We calculate the band gaps of 12 crystals that contain oxygen with HSE06@PBE in GPAW 26.7.0 and collect the values in the table below. Before these calculations, PBE+D3(BJ) relaxes the crystal structures. The mean atomic mass is not a result of the calculations but follows from the formula.

| crystal | structure | band gap (eV) | mean atomic mass (u) |
|---|---|---|---|
| Sn3PbO4 | Pmm2 | 0.716 | 78 |
| MgCdSnO3 | P4mm | 1.354 | 51 |
| MgSn3O4 | Amm2 | 1.461 | 56 |
| AgSbO2 | P4mm | 1.689 | 65 |
| WO2 | R3m | 1.825 | 72 |
| MgSn3O4 | Cm | 1.868 | 56 |
| CaZrI2O2 | P4mm | 2.099 | 70 |
| LiPO2 | P3m1 | 2.324 | 17 |
| ZnH2O2 | P-3m1 | 4.389 | 20 |
| AgSO3F | C2/m | 4.624 | 34 |
| Si3Sb2O9 | P6_3/m | 5.377 | 34 |
| LiHO | P4/nmm | 6.149 | 8 |

- A higher mean atomic mass tends to go with a smaller band gap.
- Compare CaZrI2O2 with MgCdSnO3: CaZrI2O2 has the higher mean atomic mass (70 u versus 51 u) but the larger band gap (2.099 eV versus 1.354 eV).
- Of all entries, LiHO reaches the largest band gap (6.149 eV), while Sn3PbO4 stays at the smallest (0.716 eV).
- Crystals that contain tin (4 of them) reach a mean band gap of 1.350 eV, against 3.559 eV for the rest.